Maximum atomic spin moment, substitution energy and maximum gap near the Fermi level in a set of titanium-doped crystals

This table collects calculated maximum atomic spin moment, substitution energy and maximum gap near the Fermi level for 7 titanium-doped crystals, obtained with PBE in VASP 6.6.1.

```
crystal,crystal structure,defect,max. spin moment of an atom (μB),substitution energy (eV),max. gap near the Fermi level (eV)
LaYAl2O6,R32,"Ti-doped, cell of 40 atoms",0.91,3.94,2.43
Y2Si2O7,C2/m,"Ti-doped, cell of 44 atoms",0.87,2.98,3.28
Sc2Si2O7,C2/m,"Ti-doped, cell of 55 atoms",0.85,2.34,3.33
LuYO3,P3m1,"Ti-doped, cell of 30 atoms",0.84,2.64,3.44
TaInSi2O8,I-4m2,"Ti-doped, cell of 48 atoms",0.79,-2.92,3.38
Al2GaN3,Cm,"Ti-doped, cell of 36 atoms",0.72,-0.37,3.27
V2ZnO6,C2,"Ti-doped, cell of 36 atoms",0.31,0.52,2.32
```

The substitution energy ranges from -2.92 eV for Ti-doped TaInSi2O8 to 3.94 eV for Ti-doped LaYAl2O6. The maximum atomic spin moment and the substitution energy tend to rise together: a larger maximum atomic spin moment usually goes with a higher substitution energy.

Ti-doped TaInSi2O8 goes against this tendency: its maximum atomic spin moment is larger than that of Ti-doped V2ZnO6 (0.79 μB against 0.31 μB), yet its substitution energy is lower (-2.92 eV against 0.52 eV). The 3 crystals that contain yttrium have a mean substitution energy of 3.19 eV, while the others have one of -0.11 eV. The defects are neutral, and their energies are given for atoms exchanged with the pure elements.